This table holds calculated formation energy and band gap for 7 crystals that contain boron. The method is rev-vdW-DF2, and the program is Quantum ESPRESSO 7.5. The mean atomic mass is derived from the formula alone.

| crystal | formation energy (eV/atom) | band gap (eV) | mean atomic mass (u) |
|---|---|---|---|
| AlB7N8 (Amm2) | −1.16 | 2.980 | 13.42 |
| B8AsN7 (Fmm2) | −0.76 | 1.784 | 16.22 |
| ScB2N3 (P6_3/mcm) | −1.04 | 0.760 | 18.10 |
| B3AsN2 (P-6m2) | 0.45 | 0.184 | 22.56 |
| AlBSb2 (Pmma) | 0.69 | 0.000 | 70.33 |
| ScBSb2 (Pmma) | 0.24 | 0.000 | 74.82 |
| InB5PN5 (P3m1) | −0.17 | 0.000 | 22.49 |

As mean atomic mass rises, band gap mostly falls. Compare B3AsN2 with InB5PN5. With 22.56 u, B3AsN2 has the higher mean atomic mass (against 22.49 u), yet its band gap of 0.184 eV is larger than the 0.000 eV of InB5PN5.